Calculated minimum direct gaps of crystals that contain gallium

The minimum direct gaps of 18 crystals that contain gallium appear in the table that follows. They come from calculations with evGW0@r2SCAN, carried out in VASP. Before these calculations were made, each structure was relaxed using r2SCAN. The mean atomic mass is simply worked out from the formula, and so stands apart from the calculated values.

| crystal | structure | mean atomic mass (u) | minimum direct gap (eV) |
|---|---|---|---|
| LiGaO2 | I4_1/amd | 27.17 | 6.35 |
| Sc2AlGaN4 | I-4 | 30.33 | 4.33 |
| GaBP2 | P3m1 | 35.62 | 1.44 |
| MgGaInO4 | R3m | 38.98 | 4.09 |
| ScGa3C3 | P6_3/mmc | 41.45 | 2.62 |
| AlGa2P3 | I-4m2 | 43.23 | 2.65 |
| InGaZnO4 | R3m | 44.85 | 3.35 |
| Ga2CuAgO4 | P-6m2 | 46.86 | 2.69 |
| AlGa4In3N8 | Pm | 47.65 | 1.77 |
| GaInCdO4 | R3m | 51.56 | 2.03 |
| Ga3As2P | I-4m2 | 65.00 | 2.02 |
| AlGa2As3 | I-4m2 | 65.20 | 2.00 |
| GaInAg2S4 | I-42m | 66.07 | 1.57 |
| MgGa2Se4 | I-42m | 68.52 | 2.69 |
| GaIn6P7 | R3 | 69.68 | 1.53 |
| AlGa2In2As5 | R3m | 77.07 | 0.95 |
| GaAg2BiS4 | I-42m | 77.84 | 1.87 |
| AlGaIn2Te4 | I-42m | 104.59 | 0.58 |

No crystal in the table exceeds the minimum direct gap of LiGaO2, which is 6.35 eV, and none falls below that of AlGaIn2Te4, which is 0.58 eV. As a general tendency, where the minimum direct gap is larger, the mean atomic mass is lower. Compare MgGa2Se4 with GaBP2: MgGa2Se4 has the larger minimum direct gap, 2.69 eV as against 1.44 eV, and yet its mean atomic mass (68.52 u) is higher than that of GaBP2 (35.62 u). Of the crystals listed, 5 contain oxygen. Their mean minimum direct gap is 3.70 eV, against 2.00 eV for the others.